### Table of ionisation energy and minimum direct gap: sheets that contain iodine

For 10 sheets that contain iodine, GPAW calculations at the PBE0@PBE level give the ionisation energy and minimum direct gap shown below. The geometries come from an earlier relaxation with PBE+D3(BJ).

| crystal | form | ionisation energy (eV) | minimum direct gap (eV) |
|---|---|---|---|
| TeI | 2 layers | 6.24 | 2.06 |
| NaGeI3 | single layer | 6.91 | 4.43 |
| BiSbI6 | single layer | 6.99 | 3.78 |
| PbI2 | 3 layers | 7.00 | 3.70 |
| MgPb3I8 | single layer | 7.03 | 4.15 |
| MgCdI4 | 4 layers | 7.26 | 4.15 |
| BiI3 | 2 layers | 7.26 | 3.86 |
| YIO | 2 layers | 7.27 | 5.62 |
| IO3 | single layer | 9.62 | 4.16 |
| LiIO4 | 5 layers | 10.31 | 4.49 |

As ionisation energy rises, minimum direct gap mostly rises too. BiI3 and NaGeI3 break the pattern. The ionisation energy of BiI3 is higher (7.26 eV against 6.91 eV), but its minimum direct gap is smaller (3.86 eV against 4.43 eV).